Calculations with PBEsol in GPAW 26.7.0 give the work function and surface energy shown here. The set holds 18 films with (0001) faces.

| crystal | crystal structure | film | work function (eV) | surface energy (J/m²) |
|---|---|---|---|---|
| Li3Ag(0001) | P6_3/mmc | 7.0 Å | 3.457 | 0.722 |
| Te(0001) | P3_221 | 9.9 Å | 4.432 | 0.479 |
| Rh2O3(0001) | R-3c | 4.6 Å | 4.865 | 1.333 |
| Cu(0001) | hcp | 4.1 Å | 4.854 | 1.569 |
| GaAs(0001) | R-3m | 13.3 Å | 4.083 | 1.205 |
| Cd(0001) | hcp | 7.9 Å | 4.118 | 0.388 |
| Ag3Au(0001) | P6_3/mmc | 4.7 Å | 4.718 | 0.963 |
| Co3Si(0001) | P6_3/mmc | 3.9 Å | 5.023 | 2.523 |
| Fe3Ni2(0001) | R-3m | 8.1 Å | 3.911 | 2.598 |
| TlMo3Te3(0001) | P6_3/m | 6.8 Å | 4.359 | 0.897 |
| Zr(0001) | P6/mmm | 11.4 Å | 3.445 | 2.212 |
| Fe3Sn(0001) | P6_3/mmc | 4.3 Å | 4.615 | 1.624 |
| YGa3(0001) | P6_3/mmc | 6.8 Å | 3.602 | 1.082 |
| MoPb2(0001) | P6_422 | 5.0 Å | 3.861 | 0.287 |
| Lu(0001) | hcp | 10.7 Å | 3.453 | 1.286 |
| Ge(0001) | hcp | 10.0 Å | 4.384 | 0.505 |
| ZrTi3(0001) | P6_3/mmc | 9.4 Å | 4.407 | 2.001 |
| Mo2As2O(0001) | R-3m | 6.3 Å | 4.826 | 0.881 |

Knowing the work function of a crystal here does not help predict its surface energy.